# A table of band gaps for crystals of two elements

The following table collects band gaps for 9 crystals of two elements. These are calculated values, obtained with LDA using VASP 6.6.1. Before these calculations, the structures had been relaxed with another method, HSE06+D3. The mean atomic mass follows from the formula alone, so it is not among the calculated results.

\begin{tabular}{lrrr}
\hline
crystal & structure & band gap (eV) & mean atomic mass (u) \\
\hline
Bi2Te3 & R-3m & 0.31 & 160.2 \\
BiSe2 & C2/m & 0.62 & 122.3 \\
InS & R-3m & 0.64 & 73.4 \\
Al2Te5 & C2/m & 0.85 & 98.9 \\
Al2Se5 & C2/m & 1.15 & 64.1 \\
GeI3 & R-3 & 1.88 & 113.3 \\
Se2C & Pnma & 2.32 & 56.7 \\
HgCl2 & Pnma & 2.71 & 90.5 \\
CO2 & Pbcn & 6.32 & 14.7 \\
\hline
\end{tabular}

If we compare the band gap with the mean atomic mass, we see a general tendency for a larger band gap to come with a lower mean atomic mass. We should not read too much into this tendency. For GeI3 the band gap is 1.88 eV and for InS it is 0.64 eV, so GeI3 has the larger band gap. Its mean atomic mass, however, is higher, at 113.3 u against 73.4 u. The band gap of CO2, 6.32 eV, is the largest in the table, while that of Bi2Te3, 0.31 eV, is the smallest. Band gaps calculated with LDA are usually smaller than measured ones.